### Calculated change in volume per atom, distance to the site's neighbours and maximum gap near the Fermi level for point defects in crystals that contain yttrium

This file holds change in volume per atom, distance to the site's neighbours and maximum gap near the Fermi level for 10 point defects in crystals that contain yttrium. The values come from r2SCAN calculations run in VASP.

| crystal | crystal structure | defect | change in volume (%) | mean distance to neighbours (Å) | max. gap near the Fermi level (eV) |
|---|---|---|---|---|---|
| YSc2In2N5 | R3m | 16.7% Ti | -0.941 | 2.18 | 1.5 |
| YSb | zinc blende | Ca-doped, cell of 32 atoms | 0.637 | 3.14 | 1.7 |
| YTlS2 | R-3m | 14.3% Sn | -0.452 | 2.73 | 1.1 |
| YSc4N5 | I4/m | 5% O | -0.346 | 2.35 | 0.5 |
| Y2O3 | P-3m1 | 16.7% N | 1.588 | 2.58 | 2.8 |
| Y2ScGaN4 | R-3m | 12.5% Ca | -0.047 | 2.43 | 1.1 |
| YSc5N6 | Pmmm | Ti-doped, cell of 24 atoms | -1.912 | 2.18 | 0.3 |
| Y2Sc5InN8 | Cmmm | 16.7% Zr | -1.052 | 2.23 | 0.9 |
| Y2Ti2O7 | Fd-3m | Se-doped, cell of 44 atoms | 7.074 | 2.59 | 3.0 |
| KYS2 | R-3m | 12.5% As | 2.078 | 2.90 | 1.7 |

Among these crystals, the maximum gap near the Fermi level of Se-doped Y2Ti2O7 is largest, at 3.0 eV. The maximum gap near the Fermi level of Ti-doped YSc5N6 is smallest, at 0.3 eV. As a rule of thumb, a larger change in volume per atom comes with a larger maximum gap near the Fermi level in this table. Some crystals do not follow it. YSc4N5 with 5% O is an exception. Its change in volume per atom is larger than that of YSc2In2N5 with 16.7% Ti (-0.346 % against -0.941 %). Yet its maximum gap near the Fermi level is smaller: 0.5 eV against 1.5 eV. For the 5 crystals that contain scandium, the maximum gap near the Fermi level averages 0.9 eV. For the remaining crystals it averages 2.1 eV.